**Point defects in crystals that contain tungsten: substitution energy and change in volume per atom**

The table below lists the substitution energy and change in volume per atom of 12 point defects in crystals that contain tungsten, calculated with PET-MAD-S 1.6 in UPET.

\begin{tabular}{lrrrr}
\hline
crystal & crystal structure & defect & substitution energy (eV) & change in volume (\%) \\
\hline
Al5AuW2 & P4/mmm & Li-doped, cell of 32 atoms & -0.645 & -1.2 \\
NbW2CN2 & P-6m2 & Ta-doped, −2.4\% biaxial strain in the (0001) plane, cell of 24 atoms & -1.644 & 0.1 \\
Nb4WCN4 & P3m1 & F-doped, cell of 40 atoms & -1.123 & 0.1 \\
RuWO5 & Pmma & Nb-doped, cell of 28 atoms & -1.706 & 0.2 \\
WMoN2 & P6\_3/mmc & Ta-doped, cell of 32 atoms & -1.267 & 0.5 \\
WMo3C4 & Imm2 & Ta-doped, cell of 32 atoms & -0.483 & 0.6 \\
W & bcc & Hf-doped, cell of 32 atoms & -0.209 & 0.8 \\
WB4 & Immm & Si-doped, +1.5\% biaxial strain in the (001) plane, cell of 40 atoms & 1.276 & 1.0 \\
WSi2C3 & P3m1 & B-doped, cell of 48 atoms & 2.016 & 1.0 \\
WN & WC type & F-doped, cell of 36 atoms & 0.422 & 2.3 \\
WSi2 & P6\_222 & Sb-doped, cell of 27 atoms & 3.264 & 2.9 \\
W2C & P-31m & Cl-doped, cell of 27 atoms & 5.446 & 4.2 \\
\hline
\end{tabular}

Crystals with a higher substitution energy tend to have a larger change in volume per atom as well, although the relation is not strict. Compared with Nb-doped RuWO5, Li-doped Al5AuW2 has the higher substitution energy (−0.645 eV against −1.706 eV) and nevertheless the smaller change in volume per atom (−1.2 % against 0.2 %), contrary to the tendency. Only neutral defects are treated, with energies defined relative to the pure elements as the source and sink of atoms.